## Table of elastic constant C11 and maximum zone-centre phonon frequency without LO shift: crystals of two elements

I used UPET 0.3.1 with PET-OMAD-S to calculate the elastic constant C11 and maximum zone-centre phonon frequency without LO shift of the 13 crystals of two elements in this table.

| crystal | structure | C11 (GPa) | max. phonon at Γ, no LO shift (cm⁻¹) |
|---|---|---|---|
| V3Pt4 | I4/mmm | 247.9 | 289.2 |
| ScNi2 | cubic Laves | 216.2 | 337.5 |
| TaAl2 | P6/mmm | 191.8 | 400.1 |
| TiGa3 | I4/mmm | 186.7 | 266.2 |
| LaAs | rock salt | 157.6 | 109.6 |
| Si7Ge | P3m1 | 150.9 | 493.0 |
| CaSe | rock salt | 111.3 | 179.2 |
| MgAg | R-3m | 106.8 | 232.6 |
| Ga13Ge2 | R-3m | 88.0 | 291.3 |
| Al3Sn | P6_3/mmc | 75.8 | 245.8 |
| In2O | Pn-3m | 75.6 | 326.1 |
| TlCl | rock salt | 49.9 | 79.1 |
| RbN2 | I4/mmm | 24.2 | 1927.8 |

The maximum zone-centre phonon frequency without LO shift and the elastic constant C11 do not appear to be related in any clear way here. Similar maximum zone-centre phonon frequency without LO shift does not mean similar elastic constant C11 here: V3Pt4 (289.2 cm⁻¹, 247.9 GPa) and Ga13Ge2 (291.3 cm⁻¹, 88.0 GPa). V3Pt4 has the highest elastic constant C11 in the table, 247.9 GPa, and RbN2 has the lowest elastic constant C11, 24.2 GPa.